For this exercise we calculated the mean nearest-neighbour distance and maximum zone-centre phonon frequency without LO shift of 12 crystals that contain tin with rigid-ion Morse, using LAMMPS, and collected the results in the table. The column with the mean atomic mass comes straight from the formula, not from the calculations.

| crystal | mean atomic mass (u) | mean nearest-neighbour distance (Å) | max. phonon at Γ, no LO shift (cm⁻¹) |
|---|---|---|---|
| Si2GeSnO8 (Immm) | 31 | 1.838 | 1022 |
| TiSi2SnO8 (Cmmm) | 29 | 1.840 | 949 |
| Si2GeSnO8 (Cmm2) | 31 | 1.853 | 985 |
| TiSiSn2O8 (Cmm2) | 37 | 1.915 | 918 |
| SiSn3O8 (Cmmm) | 43 | 1.926 | 908 |
| Zr2SiSnO8 (Imm2) | 38 | 1.945 | 1008 |
| Zr2TiSnO8 (I-42m) | 40 | 1.985 | 862 |
| BaFe2SnO6 (P4/mmm) | 46 | 2.085 | 847 |
| SnO2 (Pa-3) | 50 | 2.086 | 774 |
| Mg2ZrSnO6 (I4/m) | 35 | 2.088 | 987 |
| BaSc2SnO6 (P4/mmm) | 44 | 2.184 | 934 |
| Ba3Sn2O7 (I4/mmm) | 63 | 2.236 | 674 |

In most cases, the crystal with the higher maximum zone-centre phonon frequency without LO shift has the lower mean atomic mass. Zr2SiSnO8 and TiSi2SnO8 go against this. The maximum zone-centre phonon frequency without LO shift is higher for Zr2SiSnO8 (1008 cm⁻¹) than for TiSi2SnO8 (949 cm⁻¹), whereas the mean atomic mass of Zr2SiSnO8, 38 u, is higher than that of TiSi2SnO8, 29 u. One more exception: the maximum zone-centre phonon frequency without LO shift is higher for BaSc2SnO6 (934 cm⁻¹) than for Zr2TiSnO8 (862 cm⁻¹), but the mean atomic mass of BaSc2SnO6, 44 u, is higher than the 40 u found for Zr2TiSnO8. Among the crystals that contain silicon, 6 in number, the maximum zone-centre phonon frequency without LO shift averages 965 cm⁻¹. The other crystals average 846 cm⁻¹. No crystal in the table exceeds Si2GeSnO8 (Immm) in maximum zone-centre phonon frequency without LO shift (1022 cm⁻¹), and none falls below Ba3Sn2O7 (674 cm⁻¹).